### Overview of defect formation energy, outward shift of the neighbours and maximum shift of a host atom for nitrogen vacancies in crystals that contain nitrogen

The table below gives the defect formation energy, outward shift of the neighbours and maximum shift of a host atom of 9 nitrogen vacancies in crystals that contain nitrogen, all calculated with PET-OMAD-S in UPET 0.3.1.

| crystal | crystal structure | defect | defect formation energy (eV) | mean outward shift of neighbours (Å) | max. shift of a host atom (Å) |
|---|---|---|---|---|---|
| TaNbCN | R3m | N vacancy, cell of 27 atoms | 1.76 | -0.013 | 0.1 |
| NbN | WC type | N vacancy, cell of 35 atoms | 1.04 | 0.006 | 0.0 |
| Zr2Hf3N5 | Immm | N vacancy (site 2 of 3), cell of 29 atoms | 3.30 | 0.021 | 0.0 |
| TaNbN2 | Pmma | N vacancy (next to 2 Nb and 4 Ta), cell of 31 atoms | 2.31 | -0.026 | 0.0 |
| ZrTiN2 | P4/mmm | N vacancy (next to 4 Ti and 2 Zr), cell of 31 atoms | 2.75 | 0.085 | 0.1 |
| YSc5N6 | P-3m1 | N vacancy (site 2 of 3), cell of 35 atoms | 3.48 | 0.118 | 0.1 |
| Hf4CN3 | R-3m | N vacancy (site 1 of 2), cell of 31 atoms | 3.63 | 0.021 | 0.0 |
| TaW2Mo2N5 | P-6m2 | N vacancy (next to 6 W), cell of 39 atoms | 0.66 | -0.049 | 0.0 |
| Zr2HfN3 | P-3m1 | N vacancy (next to 3 Hf and 3 Zr), cell of 23 atoms | 3.38 | 0.037 | 0.0 |

The table suggests that the outward shift of the neighbours tends to be larger in crystals whose defect formation energy is higher, at least as a rule. The trend breaks down for the N vacancy in Hf4CN3 and the N vacancy in ZrTiN2. Although the N vacancy in Hf4CN3 has the higher defect formation energy of the two (3.63 eV and 2.75 eV), its outward shift of the neighbours is smaller than that of the N vacancy in ZrTiN2 (0.021 Å and 0.085 Å). There's a further case with the N vacancy in TaNbN2 and the N vacancy in NbN. Of the two, the N vacancy in TaNbN2 has the higher defect formation energy, 2.31 eV compared with 1.04 eV, but its outward shift of the neighbours of -0.026 Å is smaller than the 0.006 Å of the N vacancy in NbN. Of all the crystals here, the N vacancy in Hf4CN3 has the highest defect formation energy (3.63 eV) and the N vacancy in TaW2Mo2N5 the lowest (0.66 eV). The mean defect formation energy is 3.44 eV for the 3 crystals that contain hafnium and 2.00 eV for all the others. For clarity, the defects are neutral and their energies assume atoms are exchanged with the pure elements.